For 13 crystals that contain nitrogen, the table gives the net spin moment per atom, density of states near the Fermi level and degree of spin polarisation near the Fermi level as calculated with PBE using VASP. All structures come from an earlier relaxation with PBEsol.

\begin{tabular}{lrrrr}
\hline
crystal & structure & net moment per atom (μB) & DOS within 0.2 eV of the Fermi level (states/eV per atom) & degree of spin polarisation (\%) \\
\hline
Mn3Ga2Co3N2 & Pmmm & 0.2 & 0.858 & 1.2 \\
Mn3Al2Co3N2 & Pmmm & 0.1 & 0.778 & 2.6 \\
Mn3BN3 & P4/mmm & 1.2 & 0.642 & 13.8 \\
Cr4Sn2CN & P-3m1 & 0.4 & 0.812 & 16.0 \\
ZrCrN2 & P4/mmm & 0.7 & 0.349 & 16.0 \\
Mn3In2Co3N2 & Pmmm & 0.7 & 0.938 & 19.6 \\
HfCrN2 & P-3m1 & 0.6 & 0.304 & 27.9 \\
Fe2N3 & P-3m1 & 0.9 & 0.406 & 38.0 \\
Sc2MnSiN4 & P-6m2 & 0.5 & 0.246 & 39.3 \\
Cr4CN3 & Cmmm & 0.8 & 0.750 & 40.2 \\
Fe2Ni2N & Cmmm & 1.0 & 1.031 & 42.8 \\
Mn4Sn2CN & P-3m1 & 0.8 & 0.771 & 58.1 \\
Fe2Ni2N & P4/mmm & 1.2 & 0.963 & 59.5 \\
\hline
\end{tabular}

The density of states near the Fermi level and the net spin moment per atom vary here without a clear connection. The highest density of states near the Fermi level is found for Fe2Ni2N (Cmmm) and the lowest for Sc2MnSiN4, with 1.031 states/eV per atom and 0.246 states/eV per atom.

Whether each of these crystals can be made is not settled by such calculations. Some of them exist only on paper.